For 10 crystals that contain iron, the Young's modulus, volume per atom and transverse speed of sound were calculated with EAM, using LAMMPS. The results are collected in the table that follows.

| crystal | Young's modulus (GPa) | volume per atom (Å³) | transverse speed of sound (km/s) |
|---|---|---|---|
| Fe2Co3Ni3 (P-4m2) | 161 | 11.2 | 2.644 |
| Fe2Co6Ni6PdPt (I-42m) | 163 | 11.5 | 2.447 |
| Fe2Co2NiPd3 (P2/m) | 146 | 12.8 | 2.332 |
| FeCo2Pd (C2/m) | 140 | 12.1 | 2.310 |
| FeNi2Pd (I4/mmm) | 132 | 12.2 | 2.264 |
| Fe8Co4Ni3Pd (Pmm2) | 118 | 11.7 | 2.249 |
| FeNi4Pd2Pt (P4mm) | 154 | 12.3 | 2.200 |
| Fe2Ni4PdPt (Pm) | 147 | 11.9 | 2.194 |
| Fe9NiPdPt (Amm2) | 103 | 12.1 | 1.947 |
| Fe3Au (Cu3Au type) | 111 | 12.9 | 1.868 |

The transverse speed of sound ranges from 1.868 km/s for Fe3Au to 2.644 km/s for Fe2Co3Ni3. Read row by row, the table suggests that the Young's modulus mostly follows the transverse speed of sound upward. The tendency does not hold everywhere. For FeCo2Pd, the transverse speed of sound is 2.310 km/s, above the 2.200 km/s of FeNi4Pd2Pt, but the Young's modulus of FeCo2Pd, 140 GPa, is lower than that of FeNi4Pd2Pt, 154 GPa. The comparison of FeNi2Pd with Fe2Ni4PdPt yields a further exception. Here FeNi2Pd shows the higher transverse speed of sound, 2.264 km/s against 2.194 km/s for Fe2Ni4PdPt, and still its Young's modulus is lower, namely 132 GPa rather than 147 GPa. Those 5 crystals that contain cobalt average 2.396 km/s in transverse speed of sound, while the remaining ones average 2.095 km/s.